The table lists the maximum shift of a host atom, outward shift of the neighbours and defect formation energy of 10 point defects in crystals that contain sulfur, calculated with PET-MAD-S 1.6+D3(BJ) in UPET.

| crystal | crystal structure | defect | max. shift of a host atom (Å) | mean outward shift of neighbours (Å) | defect formation energy (eV) |
|---|---|---|---|---|---|
| Sn3Se2S4 | – | Se vacancy, sheet, cell of 26 atoms | 0.57 | 0.09 | 1.8 |
| GaCuSeS | I2_12_12_1 | S vacancy, cell of 31 atoms | 0.63 | 0.08 | 3.2 |
| W4MoSe5S5 | Cm | Se-on-S antisite (site 4 of 5), cell of 30 atoms | 0.05 | 0.01 | 0.6 |
| Mo3Se2S4 | – | S-on-Se antisite, sheet, cell of 36 atoms | 0.05 | -0.01 | -0.4 |
| Sn3SeS5 | P3m1 | Se-on-Sn antisite (site 2 of 3), cell of 36 atoms | 0.01 | -0.01 | 2.7 |
| GeSnSe3S | P3m1 | Se-on-Sn antisite, cell of 24 atoms | 0.02 | -0.01 | 1.7 |
| WMo3Se4S4 | P3m1 | Mo vacancy (next to 3 S and 3 Se), cell of 35 atoms | 0.14 | -0.02 | 5.6 |
| Sb2SeSI2 | P2_1/m | Se vacancy, cell of 23 atoms | 0.58 | -0.19 | 1.5 |
| CdHgSeS | P3m1 | Hg vacancy, cell of 35 atoms | 0.35 | -0.29 | 2.0 |
| Ga8Se5S3 | P3m1 | Se vacancy (site 4 of 5), cell of 47 atoms | 0.33 | -0.33 | 3.1 |

The table shows no clear relation between the defect formation energy and the maximum shift of a host atom. Crystals that contain molybdenum, 3 in all, average 0.08 Å in maximum shift of a host atom, against 0.36 Å for the remainder.

Defect energies refer to neutral defects, with atoms exchanged with the pure elements.